Calculated values of mean nearest-neighbour distance and density across crystals that contain vanadium

Using MACE-MPA-0 as implemented in MACE, we computed the mean nearest-neighbour distance and density of 8 crystals that contain vanadium. The table below summarizes these values. The column for mean atomic mass is derived from each formula and does not depend on the calculations.

\begin{tabular}{lrrrr}
\hline
crystal & structure & mean nearest-neighbour distance (Å) & mean atomic mass (u) & density (g/cm³) \\
\hline
NaLiV2Se4 & P2/m & 2.66 & 56 & 4.55 \\
Sc2TaVO8 & I-4 & 1.89 & 37 & 5.57 \\
V2MnCoP2 & R3m & 2.32 & 46 & 5.81 \\
Sc2NbVAl4Sb4 & C222 & 2.83 & 69 & 5.82 \\
ZrV2N3 & Immm & 2.05 & 39 & 6.50 \\
VAs2 & P6\_222 & 2.69 & 67 & 7.36 \\
V2CoRhGe2 & Pmn2\_1 & 2.44 & 68 & 8.23 \\
Ta2V2CN3 & P3m1 & 2.11 & 65 & 11.05 \\
\hline
\end{tabular}

Among these crystals, Sc2NbVAl4Sb4 has the largest mean nearest-neighbour distance at 2.83 Å, while Sc2TaVO8 has the smallest at 1.89 Å. There is a broad tendency for the mean atomic mass to be higher in crystals whose mean nearest-neighbour distance is larger. An exception is NaLiV2Se4: its mean nearest-neighbour distance is larger than that of V2CoRhGe2 (2.66 Å against 2.44 Å), yet its mean atomic mass is lower (56 u against 68 u).